## Tabulated maximum atomic spin moments of crystals that contain cadmium

The table below lists the maximum atomic spin moments of 6 crystals that contain cadmium, calculated with optB88-vdW in VASP 6.6.1. Before these calculations, all structures were relaxed with PBEsol. Unlike the other columns, the mean atomic mass is obtained from the formula rather than from the calculations.

| crystal | max. spin moment of an atom (μB) | mean atomic mass (u) |
|---|---|---|
| MnCdSe2 (C2/m) | 4.1 | 81 |
| Mn2CdSiO6 (P-3m1) | 3.5 | 35 |
| Mn2CdSnO6 (P-3m1) | 3.4 | 44 |
| Mn2CdNi4Si (R-3m) | 3.3 | 61 |
| Mn2CdGeO6 (P-3m1) | 3.1 | 39 |
| MgCd2CoO4 (Cm) | 2.4 | 47 |

Of all entries, MnCdSe2 shows the largest maximum atomic spin moment and MgCd2CoO4 the smallest, with values of 4.1 μB and 2.4 μB. Within this set, the maximum atomic spin moment does not follow the mean atomic mass in any clear way.